Films that contain cobalt: mean nearest-neighbour distance and work function

Given: the mean nearest-neighbour distance and work function of 15 films that contain cobalt, as calculated with PBE in the unnamed code.

\begin{tabular}{lrrrr}
\hline
crystal & crystal structure & film & mean nearest-neighbour distance (Å) & work function (eV) \\
\hline
ScTaFeCo(110) & P4mm & 4.3 Å & 2.439 & 3.861 \\
TiCoSi(10-10) & P-62m & 10.4 Å & 2.412 & 3.931 \\
LuMnCoSi2(100) & I-4m2 & 5.8 Å & 2.415 & 4.176 \\
Fe7Co2C3(100) & – & 8 Å, Co at the surface & 1.928 & 4.299 \\
Fe3Co2(0001) & R-3m & 8.2 Å & 2.366 & 4.331 \\
Co5NiRu(010) & Cm & 3.8 Å & 2.351 & 4.398 \\
CoNi2Pd(010) & C2/m & 5.2 Å & 2.421 & 4.479 \\
CoIrSiGe(100) & – & 14 Å, Ge at the surface & 2.385 & 4.575 \\
Ga2Fe3Co5(110) & – & 10 Å, Ga at the surface & 2.415 & 4.628 \\
Al2CoNi(110) & – & 10 Å, Al at the surface & 2.441 & 4.782 \\
FeCo(110) & CsCl type & 16.1 Å & 2.437 & 4.842 \\
Fe2Co3Ru(110) & – & 12 Å, Ru at the surface & 2.440 & 4.865 \\
CoNi2Si6(100) & Immm & 5.7 Å & 2.317 & 4.876 \\
CoNiSi2(110) & – & 9 Å, Co at the surface & 2.309 & 4.880 \\
Co2Ir(110) & – & 8 Å, Ir at the surface & 2.482 & 5.131 \\
\hline
\end{tabular}

Of these, Co2Ir(110) has the largest work function (5.131 eV) and ScTaFeCo(110) the smallest work function (3.861 eV). The mean nearest-neighbour distance gives no clear guide to the work function here.